Net spin moment per atom, density of states near the Fermi level, degree of spin polarisation near the Fermi level and Fermi velocity for a set of crystals that contain nickel

For each of 14 crystals that contain nickel, the table shows the net spin moment per atom, density of states near the Fermi level, degree of spin polarisation near the Fermi level and Fermi velocity. These figures were computed with PBEsol, using Quantum ESPRESSO 7.5. Relaxation of the structures was done earlier, using PBE.

```
crystal             net moment per atom (μB)  DOS within 0.2 eV of the Fermi level (states/eV per atom)  degree of spin polarisation (%)  mean Fermi velocity (×10⁵ m/s)
MnNi2Sn (Heusler)                        1.0                                                        0.6                            25.50                            4.53
FeNi3 (P-6m2)                            1.1                                                        1.2                            70.49                            2.48
TiAlCoNi (P4mm)                          0.1                                                        0.9                             0.76                            2.55
Ni3Pt (P-6m2)                            0.6                                                        2.0                            81.56                            1.95
NiPd (R-3m)                              0.5                                                        1.7                            78.81                            2.81
Co2NiIr (P4/mmm)                         1.1                                                        1.5                            36.95                            2.59
Ni2PdPt (R3m)                            0.5                                                        1.6                            67.75                            2.69
Co2NiIr (Pmm2)                           1.1                                                        1.0                            33.53                            2.65
CoNi2Pd (Cmmm)                           0.9                                                        1.4                            77.36                            2.37
MnNi3 (Cu3Au type)                       1.2                                                        1.0                             0.29                            2.38
FeNi3 (Cu3Au type)                       1.2                                                        0.7                            59.13                            3.36
FeNiPtRe (Pmmm)                          0.6                                                        1.3                             7.52                            2.53
Co2NiIr (R-3m)                           1.2                                                        1.4                            50.44                            2.78
MnInNi2 (Heusler)                        1.1                                                        0.7                            34.68                            4.59
```

The degree of spin polarisation near the Fermi level ranges from 0.29 % for MnNi3 to 81.56 % for Ni3Pt. Where the degree of spin polarisation near the Fermi level is higher, the density of states near the Fermi level is mostly higher too. FeNi3 (Cu3Au type) and FeNiPtRe go against this. Although FeNi3 (Cu3Au type) has the higher degree of spin polarisation near the Fermi level of the two (59.13 % and 7.52 %), its density of states near the Fermi level of 0.7 states/eV per atom is lower than the 1.3 states/eV per atom of FeNiPtRe. Splitting the table helps here. The 3 crystals that contain palladium have a mean degree of spin polarisation near the Fermi level of 74.64 %, the others one of 36.44 %.